Computed volume per atom and density of crystals that contain tin

For 11 crystals that contain tin, the volume per atom and density given below were calculated with r2SCAN using VASP. Unlike the other columns, the mean atomic mass comes directly from the formula, not from the calculations.

\begin{tabular}{lrrrr}
\hline
crystal & structure & volume per atom (Å³) & density (g/cm³) & mean atomic mass (u) \\
\hline
La5Sn3Cl & P6\_3/mcm & 31.22 & 6.4 & 120.68 \\
GeSnTeSe & P4/mmm & 27.11 & 6.1 & 99.48 \\
Cu4Hg2GeSnSe8 & Amm2 & 23.99 & 6.4 & 92.40 \\
Ni3Ag3Sn2 & P4mm & 15.63 & 9.8 & 92.14 \\
Cd4SnTe2S3 & I4mm & 24.75 & 6.2 & 91.97 \\
WSnS4 & P-4m2 & 20.71 & 5.8 & 71.80 \\
Si3Ge2Sn3PbC3 & Cm & 19.92 & 5.8 & 69.07 \\
LiMgPdSn & P4\_222 & 17.15 & 6.2 & 64.09 \\
SrCaSn2O6 & Pmma & 12.98 & 5.9 & 46.11 \\
Si3SnO8 & C2 & 15.12 & 3.0 & 27.58 \\
Li8SiSnO8 & Amm2 & 9.67 & 3.2 & 18.35 \\
\hline
\end{tabular}

The highest density belongs to Ni3Ag3Sn2, at 9.8 g/cm³. The lowest belongs to Si3SnO8, at 3.0 g/cm³. A higher mean atomic mass tends to go with a higher density in this table. The tendency does not hold for GeSnTeSe and Ni3Ag3Sn2. Although GeSnTeSe has the higher mean atomic mass, 99.48 u compared with 92.14 u, its density of 6.1 g/cm³ is lower than the 9.8 g/cm³ of Ni3Ag3Sn2. The heavier atoms of GeSnTeSe do not make it denser than Ni3Ag3Sn2, because they are spread over more space. Its volume per atom, 27.11 Å³, exceeds the 15.63 Å³ of Ni3Ag3Sn2, and density is mass divided by volume per atom. The mean atomic mass is 92.40 u for Cu4Hg2GeSnSe8 and 92.14 u for Ni3Ag3Sn2, nearly the same. The density, however, is 6.4 g/cm³ for Cu4Hg2GeSnSe8 and 9.8 g/cm³ for Ni3Ag3Sn2.